# Effective electron mass and minimum direct gap of crystals that contain oxygen

In this section we compare 13 crystals that contain oxygen. With PBE in SIESTA, we calculate their effective electron mass and minimum direct gap, which the table lists. The calculations use crystal structures that we relax beforehand with PBEsol. The formula of each crystal fixes its mean atomic mass, so this column is not a result of the calculations.

| crystal | structure | electron mass (mₑ) | minimum direct gap (eV) | mean atomic mass (u) |
|---|---|---|---|---|
| HfSnO3 | I4/m | 0.4 | 1.5 | 69 |
| Zr2SnPbO6 | R3m | 0.4 | 2.6 | 60 |
| Sr2ZrPbO6 | Fm-3m | 0.4 | 2.6 | 57 |
| LaScO3 | P3m1 | 1.0 | 3.8 | 46 |
| KLaZr2O6 | P4/mmm | 0.6 | 3.2 | 46 |
| KNaTaNbO6 | R3 | 3.6 | 4.2 | 43 |
| LaYAl2O6 | P4/mmm | 0.5 | 3.5 | 38 |
| LaYAl2O6 | R32 | 1.3 | 4.6 | 38 |
| Mg2HfTiO6 | Fm-3m | 0.3 | 1.2 | 37 |
| LuScSi2O7 | C2 | 2.1 | 4.9 | 35 |
| GaBO3 | R-3c | 0.6 | 4.1 | 26 |
| SiO2 | P3_221 | 0.6 | 6.1 | 20 |
| Si3CO8 | C2/m | 0.7 | 3.0 | 19 |

The largest effective electron mass we find is that of KNaTaNbO6, 3.6 mₑ, and the smallest effective electron mass is that of Mg2HfTiO6, 0.3 mₑ. Most crystals follow one pattern here: the larger the minimum direct gap, the larger the effective electron mass. SiO2 does not follow this trend. Its minimum direct gap is larger than that of LaScO3 (6.1 eV against 3.8 eV), but its effective electron mass is smaller (0.6 mₑ against 1.0 mₑ). We find a further exception in LaYAl2O6 (P4/mmm) and Si3CO8. Although LaYAl2O6 (P4/mmm) has the larger minimum direct gap (3.5 eV for LaYAl2O6 (P4/mmm), 3.0 eV for Si3CO8), its effective electron mass of 0.5 mₑ is smaller than the 0.7 mₑ of Si3CO8.